The table below lists the volume per atom and density of 10 crystals of space group Cm that contain phosphorus, all calculated with PET-OMAD-S in UPET 0.3.1.

<table>
<tr><th>crystal</th><th>volume per atom (Å³)</th><th>density (g/cm³)</th></tr>
<tr><td>AlGa2In2As3P2</td><td>23.72</td><td>4.780</td></tr>
<tr><td>GaIn4As2P3</td><td>25.35</td><td>5.055</td></tr>
<tr><td>Al3Ga2P4N</td><td>17.88</td><td>3.327</td></tr>
<tr><td>Al3Ga2As2P3</td><td>21.29</td><td>3.613</td></tr>
<tr><td>Bi2Sb2P3Cl3</td><td>28.13</td><td>5.081</td></tr>
<tr><td>AlGa2As2P</td><td>21.88</td><td>4.392</td></tr>
<tr><td>AlB5P6</td><td>12.84</td><td>2.876</td></tr>
<tr><td>GaInSbP</td><td>26.77</td><td>5.230</td></tr>
<tr><td>Al2Ga2P3N</td><td>18.20</td><td>3.425</td></tr>
<tr><td>In5AsP2N2</td><td>21.37</td><td>5.743</td></tr>
</table>

Crystals with a higher density tend to have a larger volume per atom as well. Not every pair follows the trend. Compare In5AsP2N2 and GaIn4As2P3: the density is 5.743 g/cm³ for In5AsP2N2 and 5.055 g/cm³ for GaIn4As2P3, while the volume per atom is 21.37 Å³ and 25.35 Å³, so here the volume per atom is smaller for the crystal whose density is higher. The density of a crystal follows directly from two numbers: the mean atomic mass and the volume per atom. Their quotient, taken in u per Å³ and multiplied by 1.6605, is the density in g/cm³.